### Maximum atomic spin moment and maximum gap near the Fermi level of point defects in crystals that contain aluminium

This table gives calculated values of the maximum atomic spin moment and maximum gap near the Fermi level for 12 point defects in crystals that contain aluminium, obtained with LAK in VASP. All calculations used structures previously relaxed with PBEsol.

```json
[
  {"crystal": "ScAl2InO6", "crystal structure": "R3", "defect": "In vacancy, cell of 39 atoms", "max. spin moment of an atom (μB)": 0.54, "max. gap near the Fermi level (eV)": 3.93},
  {"crystal": "AlN", "crystal structure": "wurtzite", "defect": "N interstitial, −0.5% biaxial strain in the (0001) plane, cell of 37 atoms", "max. spin moment of an atom (μB)": 0.46, "max. gap near the Fermi level (eV)": 2.43},
  {"crystal": "Al3GaO6", "crystal structure": "R3", "defect": "Sn-doped, cell of 40 atoms", "max. spin moment of an atom (μB)": 0.35, "max. gap near the Fermi level (eV)": 3.96},
  {"crystal": "Y3ScAl4In4N12", "crystal structure": "P3m1", "defect": "C-doped, cell of 24 atoms", "max. spin moment of an atom (μB)": 0.26, "max. gap near the Fermi level (eV)": 1.72},
  {"crystal": "AlIn4AsP4", "crystal structure": "R3m", "defect": "As interstitial, cell of 31 atoms", "max. spin moment of an atom (μB)": 0.23, "max. gap near the Fermi level (eV)": 0.47},
  {"crystal": "Li3Al2GaO6", "crystal structure": "C2/m", "defect": "Pb-doped, cell of 36 atoms", "max. spin moment of an atom (μB)": 0.21, "max. gap near the Fermi level (eV)": 2.36},
  {"crystal": "AlRhO3", "crystal structure": "P6_3/mmc", "defect": "5.56% N", "max. spin moment of an atom (μB)": 0.21, "max. gap near the Fermi level (eV)": 1.57},
  {"crystal": "Al4Sb3P", "crystal structure": "P-43m", "defect": "Sb interstitial, cell of 33 atoms", "max. spin moment of an atom (μB)": 0.20, "max. gap near the Fermi level (eV)": 0.45},
  {"crystal": "Al4SbAs2P", "crystal structure": "Pm", "defect": "As interstitial, cell of 33 atoms", "max. spin moment of an atom (μB)": 0.18, "max. gap near the Fermi level (eV)": 0.70},
  {"crystal": "ScAl4InN6", "crystal structure": "Cm", "defect": "Pb-doped, cell of 36 atoms", "max. spin moment of an atom (μB)": 0.16, "max. gap near the Fermi level (eV)": 2.12},
  {"crystal": "Al3SbAs2", "crystal structure": "Imm2", "defect": "Sb vacancy, cell of 29 atoms", "max. spin moment of an atom (μB)": 0.07, "max. gap near the Fermi level (eV)": 0.44},
  {"crystal": "AlSb", "crystal structure": "zinc blende", "defect": "Sb vacancy, cell of 31 atoms", "max. spin moment of an atom (μB)": 0.06, "max. gap near the Fermi level (eV)": 0.57}
]
```

There is a general tendency for the maximum atomic spin moment to be larger where the maximum gap near the Fermi level is larger. Pb-doped ScAl4InN6 and the As interstitial in AlIn4AsP4 run against this tendency. Although the maximum gap near the Fermi level of Pb-doped ScAl4InN6 is larger, 2.12 eV as against 0.47 eV, its maximum atomic spin moment (0.16 μB) is smaller than that of the As interstitial in AlIn4AsP4 (0.23 μB). Of the crystals in the table, 4 contain antimony. Their mean maximum atomic spin moment is 0.13 μB, against 0.30 μB for the remaining crystals.